Computed ionisation energy and minimum direct gap of single layers

We consider 13 single layers. Their ionisation energy and minimum direct gap were computed in Quantum ESPRESSO 7.5 at the WC level and are listed below. Before these calculations, all structures were relaxed with PBEsol.

| crystal | ionisation energy (eV) | minimum direct gap (eV) |
|---|---|---|
| HfTeSe | 4.8 | 0.91 |
| SnBi2Te4 | 5.1 | 0.91 |
| GeSnBi4Te8 | 4.9 | 0.92 |
| ZrHf2S6 | 6.3 | 1.18 |
| ZrSeS | 5.7 | 1.19 |
| PbBi2Te4 | 5.4 | 1.20 |
| HfSeS | 5.7 | 1.55 |
| BiSbI6 | 6.2 | 2.46 |
| BiCl3 | 7.7 | 3.38 |
| CdPbBr4 | 6.7 | 3.41 |
| HfSnO3 | 5.5 | 3.84 |
| GaCl3 | 7.9 | 3.98 |
| YCl3 | 8.3 | 5.05 |

A trend is visible. Crystals with a higher ionisation energy mostly show a larger minimum direct gap. ZrHf2S6 is an exception. Its ionisation energy is higher than that of HfSnO3 (6.3 eV against 5.5 eV). Yet its minimum direct gap, 1.18 eV, is smaller than that of HfSnO3, 3.84 eV.

Of all entries, YCl3 has the highest ionisation energy (8.3 eV). At the other end stands HfTeSe, with 4.8 eV. In ionisation energy, PbBi2Te4 and HfSnO3 are nearly alike, at 5.4 eV and 5.5 eV. In minimum direct gap they differ clearly, at 1.20 eV and 3.84 eV. The mean ionisation energy is 8.0 eV among the 3 crystals that contain chlorine. It is 5.6 eV among all other entries.